Calculations with PBE+D4 in CP2K 2026.2 were carried out for 12 point defects in crystals that contain aluminium, and the resulting distance to the site's neighbours and change in volume per atom are collected below.

| crystal | crystal structure | defect | mean distance to neighbours (Å) | change in volume (%) |
|---|---|---|---|---|
| LiAlPI | R3m | 14.3% Zn | 2.37 | 0.8 |
| Al4BSbAs4 | Cm | 12.5% Zn | 2.44 | −0.7 |
| InAlN2 | P3m1 | 25% Si, +1.6% biaxial strain in the (0001) plane | 2.47 | 12.7 |
| AlGaInSb3 | P3m1 | As-doped, cell of 24 atoms | 2.55 | −1.7 |
| AlInSbP | R3m | 25% S | 2.61 | 1.8 |
| GaAlSb2 | P3m1 | 16.7% Si | 2.61 | 0.1 |
| AlIn2SbP2 | P3m1 | Se-doped, cell of 24 atoms | 2.68 | 2.1 |
| AlCd2AgTe4 | Pmm2 | Bi-doped, cell of 32 atoms | 2.79 | −0.2 |
| AlAg | WC type | 8.33% Si, −0.8% biaxial strain in the (0001) plane | 2.83 | −0.2 |
| Al2In3As5 | Cm | Te-doped, cell of 30 atoms | 2.84 | 2.6 |
| Al7Cu | C2/m | Cd-doped, cell of 24 atoms | 2.85 | 2.0 |
| CaAl2 | cubic Laves | 12.5% La | 3.34 | 0.7 |

For CaAl2 with 12.5% La, a distance to the site's neighbours of 3.34 Å is obtained, the largest in the table. The smallest, 2.37 Å, is obtained for LiAlPI with 14.3% Zn. The distance to the site's neighbours and the change in volume per atom do not appear to be related in any clear way here. Although the distance to the site's neighbours is almost equal for Al4BSbAs4 with 12.5% Zn and InAlN2 with 25% Si (2.44 Å against 2.47 Å), the change in volume per atom differs clearly, at −0.7 % and 12.7 %.